### Calculated degree of spin polarisation near the Fermi level, density of states near the Fermi level and maximum atomic spin moment for crystals that contain vanadium

The table lists degree of spin polarisation near the Fermi level, density of states near the Fermi level and maximum atomic spin moment for 8 crystals that contain vanadium. All values were calculated at the PBE+U level with VASP. The crystal structures were relaxed beforehand with PBE.

```
crystal            degree of spin polarisation (%)  DOS within 0.2 eV of the Fermi level (states/eV per atom)  max. spin moment of an atom (μB)
La2VFeO6 (P4/mmm)                               51                                                        0.2                              4.36
La2VRuO6 (P4/mmm)                               68                                                        0.4                              1.54
VAuO2 (R-3m)                                    88                                                        0.4                              1.10
Sr2NbVO6 (P4/mmm)                               94                                                        0.1                              1.77
VO2 (P4_2/mnm)                                 100                                                        0.6                              1.18
TiVO4 (I-4m2)                                  100                                                        0.6                              1.12
La2VCrO6 (P4/mmm)                              100                                                        0.0                              2.78
La2VMnO6 (P4/mmm)                              100                                                        0.3                              4.02
```

A higher density of states near the Fermi level mostly goes with a smaller maximum atomic spin moment here. An example against the trend: La2VFeO6 has a density of states near the Fermi level of 0.2 states/eV per atom, La2VCrO6 one of 0.0 states/eV per atom. The maximum atomic spin moment of La2VFeO6 is 4.36 μB, which is larger than 2.78 μB for La2VCrO6. The mean density of states near the Fermi level is 0.2 states/eV per atom for the 4 crystals that contain lanthanum. It is 0.4 states/eV per atom for all other entries.

Some of these crystals exist only on paper. Calculations of this kind do not tell us which ones can be made.